Calculated band gaps are given for 6 crystals of space group P3m1. The calculations were done with HSE06+D3(BJ)-ATM in the unnamed plane-wave code. For the structures, an earlier relaxation with PBE was used. The mean atomic mass is fixed by the formula. It is not obtained from the calculations.

```
crystal     mean atomic mass (u)  band gap (eV)
Zn2SeS                      60.4           2.46
Zn3CdSe2S2                  66.3           1.75
In4SbAs3                   100.7           0.00
In4SbP3                     84.2           0.00
In4SbN3                     77.9           0.00
MgZnO2                      30.4           3.41
```

Crystals with a higher mean atomic mass mostly have a smaller band gap. This is a tendency, not a strict rule. Averaged over the 3 crystals that contain indium, the band gap is 0.00 eV. Averaged over the others, it is 2.54 eV.